Below are 18 point defects in crystals that contain oxygen. Their maximum atomic spin moment and distance to the site's neighbours were computed at the LDA level with VASP.

```
crystal,crystal structure,defect,max. spin moment of an atom (μB),mean distance to neighbours (Å)
Gd2O3,P-3m1,5.56% N,6.8,2.2400
Mg2Zn3O5,Cm,"Mn-doped, cell of 30 atoms",4.2,1.9925
MnCr2O4,I4_1md,"Pd-doped, cell of 28 atoms",4.0,2.1351
Fe2SiO4,spinel,"Al-doped, cell of 28 atoms",3.6,1.7667
TiMnIn2O6,P-6m2,"Pb-doped, cell of 30 atoms",3.2,2.4897
MgZnO2,R-3m,"Ni-doped, cell of 28 atoms",1.5,2.0894
TiVO4,Pmn2_1,6.25% Cl,1.1,2.3299
Li7TaO6,R3,14.3% Ni,0.9,2.0862
LuScO3,P3m1,"Ti-doped, cell of 30 atoms",0.7,1.9819
TaNbO5,Pmn2_1,5% N,0.5,1.9784
ZrHfTi2O8,Pm,12.5% N,0.5,2.0424
Mg3Zn2CdO6,P3m1,4.17% N,0.4,2.0890
SrCaO2,R-3m,"As-doped, cell of 28 atoms",0.3,2.7412
HfTiO4,P-42_1m,"Nb-doped, cell of 24 atoms",0.2,1.9884
GeO2,P3_221,16.7% Al,0.2,1.7452
In2CdO4,spinel,25% Mg,0.1,2.0916
Li2NbBiO6,R3,"Zr-doped, cell of 40 atoms",0.1,2.0868
AlGa2InO6,R3,"Zn-doped, cell of 40 atoms",0.1,2.1039
```

Now we compare the maximum atomic spin moment with the distance to the site's neighbours. In this table, no clear relation between them can be seen.